Crystals of space group Pmmm that contain oxygen: lattice parameter b and lattice thermal conductivity at 300 K

What we had here were 6 crystals of space group Pmmm that contain oxygen, and for each of them we calculated the lattice parameter b and lattice thermal conductivity at 300 K with PET-OMat-S, using UPET 0.3.1.

| crystal | b (Å) | lattice thermal conductivity at 300 K (W/(m K)) |
|---|---|---|
| TiGe3O8 | 6.42 | 17.21 |
| Ge3SnO8 | 6.47 | 18.22 |
| GeSn3O8 | 6.70 | 16.17 |
| SiGe3O8 | 6.25 | 27.84 |
| Si3GeO8 | 6.07 | 41.42 |
| Hf3GeO8 | 6.73 | 10.21 |

There was a rough trend the other way round: a larger lattice parameter b tended to come with a lower lattice thermal conductivity at 300 K. An exception we marked was Ge3SnO8. Its lattice parameter b of 6.47 Å was larger than the 6.42 Å of TiGe3O8, but its lattice thermal conductivity at 300 K of 18.22 W/(m K) came out higher than the 17.21 W/(m K) of TiGe3O8. Of all the crystals, Si3GeO8 had the highest lattice thermal conductivity at 300 K, 41.42 W/(m K), and Hf3GeO8 had the lowest lattice thermal conductivity at 300 K, 10.21 W/(m K).